The ionisation energy, electron affinity and minimum direct gap shown for these 9 films with (11-20) faces that contain nitrogen are calculated values, obtained with PBEsol in SIESTA. All geometries had first been relaxed with r2SCAN, a different method from the one used here.

| crystal | crystal structure | film | ionisation energy (eV) | electron affinity (eV) | minimum direct gap (eV) |
|---|---|---|---|---|---|
| ScGaN2(11-20) | P3m1 | 8.4 Å | 4.16 | 2.300 | 1.885 |
| AlBSbN(11-20) | P3m1 | 6.8 Å | 4.35 | 4.075 | 0.278 |
| ScInN2(11-20) | P3m1 | 8.9 Å | 4.38 | 3.100 | 1.332 |
| B2PN(11-20) | R3m | 7.2 Å | 5.05 | 4.879 | 0.800 |
| InAlN2(11-20) | R3m | 6.6 Å | 5.18 | 4.144 | 1.242 |
| Al2In2P3N(11-20) | P3m1 | 5.8 Å | 5.26 | 4.232 | 1.055 |
| GaInAsN(11-20) | P3m1 | 3.7 Å | 5.29 | 3.374 | 1.997 |
| In5P3N2(11-20) | R3m | 3.9 Å | 5.32 | 3.687 | 1.653 |
| Ga2PN(11-20) | P3m1 | 3.5 Å | 5.34 | 3.088 | 2.248 |

Where the electron affinity is larger, the minimum direct gap is usually smaller. Al2In2P3N(11-20) and AlBSbN(11-20) do not fit the pattern. The electron affinity of Al2In2P3N(11-20), 4.232 eV, is larger than that of AlBSbN(11-20), 4.075 eV, but its minimum direct gap is larger: 1.055 eV versus 0.278 eV. The electron affinity of AlBSbN(11-20) is 4.075 eV, almost that of InAlN2(11-20), 4.144 eV. Their minimum direct gaps, 0.278 eV and 1.242 eV, are clearly apart. The largest electron affinity in the table belongs to B2PN(11-20), at 4.879 eV, and the smallest electron affinity to ScGaN2(11-20), at 2.300 eV.